Comparing crystals that contain aluminium by elastic constant C12, estimated Vickers hardness and elastic constant C11

In this example, GPAW and PBEsol were used to calculate the elastic constant C12, estimated Vickers hardness and elastic constant C11 for 11 crystals that contain aluminium, and the results are collected in the table below.

```
crystal    structure  C12 (GPa)  estimated Vickers hardness (GPa)  C11 (GPa)
AlIn3N4         P3m1     109.01                              9.29      232.1
Al3Sb2As        P3m1      36.84                              4.75      105.2
Al2BSbAs2      I-4m2      30.54                              6.04      135.6
Al4As3P        I-42m      57.37                              6.15      112.6
Al4SbAs3       P-43m      49.93                              5.45       99.5
AlGa4As5         I-4      43.40                              6.22      117.8
AlIn2Sb3        P3m1      31.95                              3.57       83.2
Al4Sb3As       I-42m      43.74                              4.70       86.9
Al3AsPN         P3m1      70.59                              5.73      138.0
AlSb        wurtzite      37.24                              4.28       95.8
GaAlAs2         P3m1      48.86                              5.93      129.6
```

As a general pattern, the estimated Vickers hardness tends to be higher where the elastic constant C11 is higher. Some crystals may not follow it. Not every pair follows it. Compare Al3AsPN and Al4As3P: the elastic constant C11 of Al3AsPN is 138.0 GPa, that of Al4As3P is 112.6 GPa, but for the estimated Vickers hardness we find 5.73 GPa for Al3AsPN and 6.15 GPa for Al4As3P, so the estimated Vickers hardness of Al3AsPN is lower. Likewise, comparing Al2BSbAs2 and AlGa4As5 shows that the tendency does not always hold. The elastic constant C11 is higher for Al2BSbAs2 (135.6 GPa) than for AlGa4As5 (117.8 GPa), but the estimated Vickers hardness is lower for Al2BSbAs2 (6.04 GPa) than for AlGa4As5 (6.22 GPa). Here is another way to group the data. Taking only the 6 crystals that contain antimony, the mean estimated Vickers hardness is 4.80 GPa. All the others give 6.66 GPa. Looking down the column, AlIn3N4 has the highest estimated Vickers hardness in the table (9.29 GPa), while AlIn2Sb3 has the lowest (3.57 GPa).